Formation energy and density of crystals that contain molybdenum

For 9 crystals that contain molybdenum we calculated the formation energy and density with PBE in SIESTA, and the table collects those values. You get the mean atomic mass straight from the formula, so it isn't a calculated result.

```
crystal           formation energy (eV/atom)  mean atomic mass (u)  density (g/cm³)
Na2MoO4 (spinel)                      −2.138                    29              3.5
HfMoS4 (Cmmm)                         −0.945                    67              5.3
W3MoO12 (P4/mmm)                      −2.083                    52              6.2
YNbMo2 (P2/m)                          0.329                    93              8.1
AlMo2N3 (R32)                         −0.685                    43              7.4
AgMo3 (Fm-3m)                          0.570                    99             10.1
W5MoN6 (Pmm2)                         −0.327                    92             14.6
CrMoC (P3m1)                          −0.072                    53              7.9
ReMoO6 (P4/nmm)                       −1.796                    47              5.7
```

Among these crystals, W5MoN6 has the highest density, 14.6 g/cm³, while Na2MoO4 has the lowest, 3.5 g/cm³. A crystal with a higher density here usually also has a higher formation energy, though it isn't a strict rule. Against the trend, W3MoO12 has a higher density than HfMoS4, 6.2 g/cm³ against 5.3 g/cm³, and a formation energy that is lower, −2.083 eV/atom against −0.945 eV/atom. Take the 3 crystals that contain oxygen. Their mean density is 5.1 g/cm³. For the remaining crystals it's 8.9 g/cm³.